Computed electron affinity, band gap and ionisation energy across single layers

Calculations with VASP 6.6.1 at the r2SCAN+rVV10 level have now been completed for 9 single layers, and the table gives their electron affinity, band gap and ionisation energy. All structures come from an earlier relaxation with PBEsol.

```
crystal	electron affinity (eV)	band gap (eV)	ionisation energy (eV)
ZrTi2S6	5.70	0.5	6.20
BiSb3S6	5.07	0.9	6.01
BiSbS3	5.08	1.0	6.06
BiSbTe3	4.23	1.1	5.28
ZrHfS6	4.81	1.4	6.22
TaReS4	4.44	1.4	5.89
GeS	3.17	1.5	4.70
InTe	3.65	1.6	5.23
SnS	3.04	1.6	4.66
```

With some exceptions, the crystals whose electron affinity is larger also show a higher ionisation energy. Against this trend, BiSbS3 has a larger electron affinity than ZrHfS6 (5.08 eV and 4.81 eV), but its ionisation energy of 6.06 eV is lower than the 6.22 eV of ZrHfS6.